### Sulfur vacancies: defect formation energy and gap between filled and empty levels

We calculated the defect formation energy and gap between filled and empty levels of 20 sulfur vacancies with PBEsol, using GPAW 26.7.0. The results are collected in the table.

| crystal | crystal structure | defect | defect formation energy (eV) | gap between filled and empty levels (eV) |
|---|---|---|---|---|
| InTlS2 | R-3m | S vacancy, cell of 27 atoms | 2.4 | 0.41 |
| MgZn4SeS4 | R3m | S vacancy (site 4 of 4), cell of 29 atoms | 3.8 | 1.46 |
| Zn2CdHgS4 | P3m1 | S vacancy (next to 4 Zn), cell of 31 atoms | 3.7 | 1.04 |
| Zn3SeS2 | R3m | S vacancy (site 1 of 2), cell of 23 atoms | 3.8 | 1.31 |
| Hg4TeS3 | P-43m | S vacancy, cell of 31 atoms | 1.1 | 0.51 |
| Mg3Cd3Se2S4 | Cm | S vacancy (site 4 of 4), cell of 35 atoms | 2.6 | 0.85 |
| ReTeS | F-43m | S vacancy, cell of 23 atoms | 3.9 | 0.00 |
| Zn3HgS4 | Pm | S vacancy (site 3 of 4), +2% biaxial strain in the (010) plane, cell of 31 atoms | 3.9 | 1.27 |
| ZnCd6S7 | Cm | S vacancy (site 6 of 7), cell of 27 atoms | 2.8 | 1.70 |
| Cd5HgS6 | Pm | S vacancy (site 3 of 6), cell of 23 atoms | 2.1 | 1.07 |
| Hf2SN2 | Immm | S vacancy, cell of 24 atoms | 4.3 | 0.59 |
| NbCu3S4 | P-43m | S vacancy, cell of 31 atoms | 4.0 | 1.16 |
| LiGaS2 | P3m1 | S vacancy (next to 1 Ga and 3 Li), cell of 35 atoms | 1.2 | 0.96 |
| MgZn2S3 | I-4m2 | S vacancy (next to 4 Zn), cell of 29 atoms | 3.8 | 2.31 |
| Sn4Se3S5 | Cm | S vacancy (site 1 of 4), cell of 23 atoms | 1.6 | 0.00 |
| ZnCo2S4 | spinel | S vacancy, cell of 27 atoms | 2.5 | 0.25 |
| MgS | rock salt | S vacancy, cell of 31 atoms | 1.3 | 1.29 |
| AlGaAg2S4 | I-4 | S vacancy, cell of 31 atoms | 2.4 | 1.32 |
| Cs4Au6S5 | P31m | S vacancy (3-fold site), cell of 29 atoms | 1.5 | 2.05 |
| ZnHgS2 | Cm | S vacancy (next to 3 Hg and 1 Zn), +0.5% biaxial strain in the (10-10) plane, cell of 31 atoms | 0.8 | 1.48 |

Across the table, the defect formation energy gave no clear indication of the gap between filled and empty levels. Each defect was neutral, and atoms were exchanged with the pure elements in computing its energy.